Computed values of longitudinal speed of sound, transverse speed of sound and Poisson's ratio for crystals of space group P6_3mc

Quantum ESPRESSO calculations with PBEsol provided the longitudinal speed of sound, transverse speed of sound and Poisson's ratio of the 12 crystals of space group P6_3mc in the table.

```
crystal  longitudinal speed of sound (km/s)  transverse speed of sound (km/s)  Poisson's ratio
SiC                                  12.086                               7.6           0.1733
TiSi2C3                               9.478                               4.9           0.3137
TiSiC2                                8.952                               4.6           0.3209
ZrSiC2                                7.070                               3.2           0.3758
LiFeN                                 6.418                               3.4           0.2979
HfSiC2                                5.808                               2.8           0.3515
ZnS                                   5.442                               2.9           0.3108
LiRuN                                 5.293                               2.5           0.3536
CaGe2                                 4.767                               2.8           0.2365
NaSnAs                                3.458                               2.0           0.2509
ZnHgSe2                               3.431                               1.7           0.3494
MgHgTe2                               3.062                               1.4           0.3584
```

The highest and lowest values of the longitudinal speed of sound are those of SiC (12.086 km/s) and MgHgTe2 (3.062 km/s). The longitudinal speed of sound and the transverse speed of sound tend to increase together across the table. Contrary to this tendency, the transverse speed of sound of ZrSiC2 (3.2 km/s) is lower than that of LiFeN (3.4 km/s), even though the longitudinal speed of sound of ZrSiC2 (7.070 km/s) is higher than that of LiFeN (6.418 km/s).